The table below lists the work function, mean nearest-neighbour distance and density of states near the Fermi level of 8 films with (10-10) faces, calculated with r2SCAN in the unnamed code.

| crystal | crystal structure | film | work function (eV) | mean nearest-neighbour distance (Å) | DOS within 0.2 eV of the Fermi level (states/eV per atom) |
|---|---|---|---|---|---|
| ZrTa2N3(10-10) | P-62m | 4.6 Å | 4.83 | 1.99 | 0.350 |
| ZrO(10-10) | P-62m | 16.7 Å | 3.69 | 2.18 | 0.345 |
| HfN(10-10) | NiAs type | 8.1 Å | 3.92 | 2.21 | 0.319 |
| Ti3In3Ir2(10-10) | P-62m | 19.0 Å | 4.17 | 2.69 | 0.477 |
| Zn2Al7(10-10) | P-31m | 8.5 Å | 3.90 | 2.70 | 0.295 |
| Pd(10-10) | hcp | 19.2 Å | 5.19 | 2.71 | 1.977 |
| RhPb(10-10) | P6/mmm | 6.5 Å | 4.04 | 2.73 | 0.746 |
| Ta6Nb(10-10) | R-3 | 10.6 Å | 4.40 | 2.76 | 1.189 |

Crystals with a larger work function mostly had a higher density of states near the Fermi level as well, though not in every case. An exception to this was found in ZrTa2N3(10-10) compared with RhPb(10-10): 4.83 eV against 4.04 eV for the work function, which is larger for ZrTa2N3(10-10), but 0.350 states/eV per atom against 0.746 states/eV per atom for the density of states near the Fermi level, which is lower for ZrTa2N3(10-10). The density of states near the Fermi level ranged from 0.295 states/eV per atom for Zn2Al7(10-10) to 1.977 states/eV per atom for Pd(10-10).